**Crystals that contain zinc: calculated minimum optical phonon frequency and mean nearest-neighbour distance**

The table below lists the minimum optical phonon frequency and mean nearest-neighbour distance of 14 crystals that contain zinc, calculated with SevenNet-0 in SevenNet.

```
crystal             structure  min. optical phonon at Γ (cm⁻¹)  mean nearest-neighbour distance (Å)
ZrTiZn2O6                  R3                               67                                1.944
Zn2Ga2O5             P6_3/mmc                               35                                1.973
Zn5GeO6                  P3m1                              -28                                2.005
Mg2Zn3Cd3O8              P3m1                               29                                2.032
La2TiZnO6               Fm-3m                             -245                                2.119
Mg3ZnO4                  Cmmm                              149                                2.125
TaZnO3       cubic perovskite                             -144                                2.165
ZnBeS2                   P3m1                              113                                2.182
Ca2ZnO3                 P-6m2                               81                                2.231
Zn3TeS2                 I-4m2                               60                                2.434
MgZnGeSe4                C2/m                              -84                                2.455
ZnCrAlFe                 P4mm                              117                                2.518
MgZn5Cd2Se8              P3m1                               18                                2.519
Zn3Pt10Sn3               Amm2                              -26                                2.688
```

The mean nearest-neighbour distance and the minimum optical phonon frequency show no clear relation in this table. Following common practice, the table gives imaginary phonon frequencies as negative numbers, and their presence means the structure is not stable in this form.